**Calculated ionisation energy, band gap and electron affinity of films that contain sulfur**

For 18 films that contain sulfur, the ionisation energy, band gap and electron affinity were calculated with HSE06@PBE. The calculations were run in GPAW, and the results are collected in the table. The crystal structures had been relaxed with r2SCAN before these calculations.

```
crystal            crystal structure    film  ionisation energy (eV)  band gap (eV)  electron affinity (eV)
KCSN(010)                       Pbcm   6.6 Å                     6.9          5.452                   1.408
BaNa2S2(11-20)                 P-3m1   9.1 Å                     5.1          3.363                   1.709
Li2S(110)               antifluorite  10.1 Å                     6.1          4.396                   1.720
Lu2S3(0001)                     R-3c   6.0 Å                     5.4          2.996                   2.399
TlBS3(010)                    P2_1/c  17.6 Å                     5.3          2.723                   2.616
MgS(10-10)                  wurtzite  13.9 Å                     7.1          4.292                   2.784
Zn2BeTeS2(010)                  Imm2   7.8 Å                     5.4          2.433                   2.938
CdPb2S3(100)                    Immm   8.0 Å                     5.1          2.023                   3.075
Mg3HgSe2S2(11-20)               P3m1   4.1 Å                     6.7          3.508                   3.191
PbS(001)                   rock salt  14.8 Å                     4.6          1.227                   3.385
Zn2TeS(11-20)                    R3m   6.1 Å                     6.1          2.689                   3.409
MgBeHgS3(11-20)                 P3m1   7.7 Å                     6.4          2.899                   3.546
HgPbS2(11-20)                    R3m   6.1 Å                     5.9          2.118                   3.762
ZrSO(100)                     P4/nmm   9.0 Å                     6.5          2.682                   3.794
Pb7SeS6(100)                    C2/m   8.6 Å                     5.0          1.167                   3.808
Li2GePbS4(100)                 I-42m  13.0 Å                     6.8          2.780                   4.021
CdHgS2(11-20)                    R3m   8.3 Å                     6.4          1.975                   4.433
SnS2(001)                      Fd-3m   7.8 Å                     6.6          1.934                   4.677
```

Of all crystals in the table, KCSN(010) has the smallest electron affinity (1.408 eV) and SnS2(001) the largest (4.677 eV). Electron affinity and band gap tend to run in opposite directions: where the electron affinity is larger, the band gap is mostly smaller. Li2GePbS4(100) and CdPb2S3(100) go against this. Although the electron affinity of Li2GePbS4(100) (4.021 eV) is larger than that of CdPb2S3(100) (3.075 eV), a larger band gap is obtained for Li2GePbS4(100): 2.780 eV against 2.023 eV. For MgBeHgS3(11-20) and Zn2BeTeS2(010), too, the tendency does not hold. The electron affinity of MgBeHgS3(11-20) is larger (3.546 eV against 2.938 eV), but a band gap of 2.899 eV is calculated for MgBeHgS3(11-20), which is larger than the 2.433 eV obtained for Zn2BeTeS2(010).